The table lists the mean nearest-neighbour distance, lattice parameter c and Fermi velocity of 12 crystals of space group P2/m, as calculated with PBEsol in VASP.

| crystal | mean nearest-neighbour distance (Å) | c (Å) | mean Fermi velocity (×10⁵ m/s) |
|---|---|---|---|
| GeBiTe2 | 3.0912 | 6.1825 | 7.8 |
| WMo3 | 2.7132 | 5.2018 | 7.2 |
| Al2CuRh | 2.5710 | 4.7054 | 6.9 |
| TiMo3 | 2.6662 | 5.1457 | 4.7 |
| Ta3Nb | 2.8270 | 5.4496 | 4.5 |
| ZrTiSi2 | 2.6154 | 5.8988 | 4.1 |
| HfVMo2 | 2.6578 | 5.2423 | 3.9 |
| MnNiPdPt | 2.6357 | 4.6224 | 3.8 |
| ScCrMo2 | 2.6446 | 5.2143 | 3.5 |
| FeCoPd2 | 2.6222 | 4.5655 | 3.2 |
| FeCo2Ni | 2.4602 | 4.2707 | 3.0 |
| NiRu2Mo | 2.5279 | 4.7645 | 2.9 |

- A tendency is seen for the mean nearest-neighbour distance to rise with the Fermi velocity: a higher Fermi velocity mostly goes with a larger mean nearest-neighbour distance.
- One exception is given by Al2CuRh, whose Fermi velocity (6.9 ×10⁵ m/s) is higher than that of HfVMo2 (3.9 ×10⁵ m/s) while its mean nearest-neighbour distance (2.5710 Å) is smaller than that of HfVMo2 (2.6578 Å).
- A deviation of the same kind is observed for ZrTiSi2 relative to ScCrMo2. The Fermi velocity of ZrTiSi2 is higher, at 4.1 ×10⁵ m/s against 3.5 ×10⁵ m/s, but a smaller mean nearest-neighbour distance is obtained for it (2.6154 Å against 2.6446 Å).
- For GeBiTe2 a Fermi velocity of 7.8 ×10⁵ m/s was obtained, the highest in the set, and for NiRu2Mo one of 2.9 ×10⁵ m/s, the lowest.
- The mean Fermi velocity is 3.2 ×10⁵ m/s for the 3 crystals that contain nickel and 5.1 ×10⁵ m/s for all others.